Crystals of three elements: density of states near the Fermi level and shear modulus

Here we list 11 crystals of three elements together with their density of states near the Fermi level and shear modulus. The values are results of r2SCAN calculations that we run in VASP.

| crystal | structure | DOS within 0.2 eV of the Fermi level (states/eV per atom) | shear modulus (GPa) |
|---|---|---|---|
| HfRu2Sn | Heusler | 0.1 | 123 |
| SnSF2 | P4/mmm | 0.7 | 38 |
| SrSi2Ge2 | P-3m1 | 0.2 | 33 |
| YB2C2 | P4/mbm | 0.2 | 130 |
| MnRu2Sn | Heusler | 0.8 | 103 |
| Hf3InN4 | Pm-3m | 0.3 | 127 |
| YRh3B | Pm-3m | 0.7 | 93 |
| Y3InP4 | Pm-3m | 0.2 | 54 |
| ReMoO6 | P4mm | 0.2 | 98 |
| TlBiO3 | cubic perovskite | 0.4 | 64 |
| CsGaCl3 | cubic perovskite | 0.2 | 16 |

For shear modulus, the values run between 16 GPa for CsGaCl3 and 130 GPa for YB2C2. We find no clear link between density of states near the Fermi level and shear modulus in these data.